Table of surface energy, electron affinity, band gap and ionisation energy for films that contain nitrogen

8 films that contain nitrogen listed. Their surface energy, electron affinity, band gap and ionisation energy were calculated with PBEsol, run in VASP 6.6.1.

```
crystal          crystal structure    film  surface energy (J/m²)  electron affinity (eV)  band gap (eV)  ionisation energy (eV)
Li4HN(001)                  I4_1/a   9.8 Å                  0.881                   1.432          1.004                    2.44
YSc4N5(110)                 I4/mmm   4.6 Å                  1.183                   2.797          0.199                    3.00
Sc3InN4(100)                I4/mmm  11.3 Å                  1.155                   2.843          1.187                    4.03
Sc2GaInN4(110)              P4/mmm   4.5 Å                  1.013                   3.803          0.247                    4.05
Sc3GaIn2N6(010)               C2/m  14.4 Å                  2.057                   3.409          0.694                    4.10
Al5InN6(010)                  C2/m  13.3 Å                  3.391                   4.054          0.387                    4.44
ScGaN2(100)                 Pmn2_1   8.3 Å                  1.449                   2.244          2.287                    4.53
BN(110)                zinc blende   5.1 Å                  3.072                   4.052          2.473                    6.52
```

Electron affinity runs from 1.432 eV for Li4HN(001) up to 4.054 eV for Al5InN6(010). Trend: higher surface energy, larger electron affinity. It holds for most rows, not all. ScGaN2(100) is an exception with respect to Sc2GaInN4(110). Its surface energy is higher (1.449 J/m² against 1.013 J/m²), but its electron affinity is smaller (2.244 eV against 3.803 eV). The 4 crystals that contain indium average 3.527 eV in electron affinity. The others average 2.631 eV.